Point defects in crystals that contain germanium and their calculated distance to the site's neighbours and change in volume per atom

Using UPET with PET-OMat-S+D3(BJ), we computed the distance to the site's neighbours and change in volume per atom of 11 point defects in crystals that contain germanium, and the table reports the results.

| crystal | crystal structure | defect | mean distance to neighbours (Å) | change in volume (%) |
|---|---|---|---|---|
| Ba2Ge | Pnma | Sn-doped, cell of 24 atoms | 3.6343 | 1.543 |
| Co4Si3Ge | R3 | Mn-doped, cell of 32 atoms | 2.5383 | 0.348 |
| SiGe2SnO8 | C2/m | 6.25% Cl | 2.3462 | 8.767 |
| CdCu2GeS4 | Pmn2_1 | Ga-doped, cell of 32 atoms | 2.2782 | 0.136 |
| Al2Ga2GeO8 | C2/m | Cd-doped, cell of 26 atoms | 2.2098 | 4.501 |
| ZnIn2GeO6 | R-3 | Bi-doped, cell of 40 atoms | 2.1999 | 6.399 |
| SiGeSn2O8 | Pmmm | Bi-doped, cell of 48 atoms | 2.1535 | 1.463 |
| GeS2 | P4_2/nmc | Fe-doped, cell of 24 atoms | 2.1083 | −0.986 |
| Si3GeC4 | P-43m | Li-doped, cell of 32 atoms | 2.0713 | 0.363 |
| SiGeO4 | C222_1 | Fe-doped, cell of 24 atoms | 1.8284 | 3.830 |
| Si2GeN4 | Pm | 4.17% C | 1.7989 | 0.591 |

The data give no clear sign that the distance to the site's neighbours depends on the change in volume per atom. The largest distance to the site's neighbours in the table belongs to Sn-doped Ba2Ge (3.6343 Å), and the smallest to Si2GeN4 with 4.17% C (1.7989 Å).